For this exercise we computed the band gaps of 6 crystals of space group I-4m2 that contain oxygen with PBEsol, using Elk, and collected the results in the following table. The structures entering these calculations come from an earlier relaxation with PBE. Unlike the other columns, the mean atomic mass was not calculated but simply follows from the formula of each crystal.

| crystal | band gap (eV) | mean atomic mass (u) |
|---|---|---|
| NbWO4 | 0.00 | 56.79 |
| TaNbO4 | 0.00 | 56.31 |
| GeSnO4 | 1.01 | 42.56 |
| YTaO4 | 2.49 | 55.64 |
| LuTaO4 | 2.55 | 69.99 |
| HfGeO4 | 2.64 | 52.52 |

A plot of the band gap against the mean atomic mass would show the points scattered without a clear trend. With mean atomic masses of 56.31 u and 55.64 u, TaNbO4 and YTaO4 are practically alike in this respect, but their band gaps of 0.00 eV and 2.49 eV are clearly apart.

Measured band gaps are usually larger than those calculated with PBEsol.